Crystals of space group P31m that contain tin: formation energy and band gap

Calculated formation energy and band gap of 8 crystals of space group P31m that contain tin (PBEsol, GPAW). Mean atomic masses follow from the formulas, not from the calculations.

| crystal | formation energy (eV/atom) | mean atomic mass (u) | band gap (eV) |
|---|---|---|---|
| Si5SnC6 | -0.05 | 28 | 2.3 |
| Si5GeSn3C9 | 0.28 | 38 | 0.7 |
| SiSn5C6 | 0.60 | 58 | 1.5 |
| Ge18SnC5 | 0.48 | 62 | 0.0 |
| Si5Ge4Sn3 | 0.12 | 66 | 0.0 |
| SiGe2Sn | 0.09 | 73 | 0.0 |
| SiGe6Sn5 | 0.05 | 88 | 0.0 |
| Sn3TeSe5 | -0.30 | 98 | 0.2 |

In most cases a crystal with a higher mean atomic mass has a smaller band gap. The trend does not hold for Sn3TeSe5 and Ge18SnC5. Sn3TeSe5 has the higher mean atomic mass, 98 u against 62 u, but its band gap is larger, 0.2 eV against 0.0 eV. Averaged over the 5 crystals that contain germanium, the band gap is 0.1 eV. Over the others it is 1.3 eV.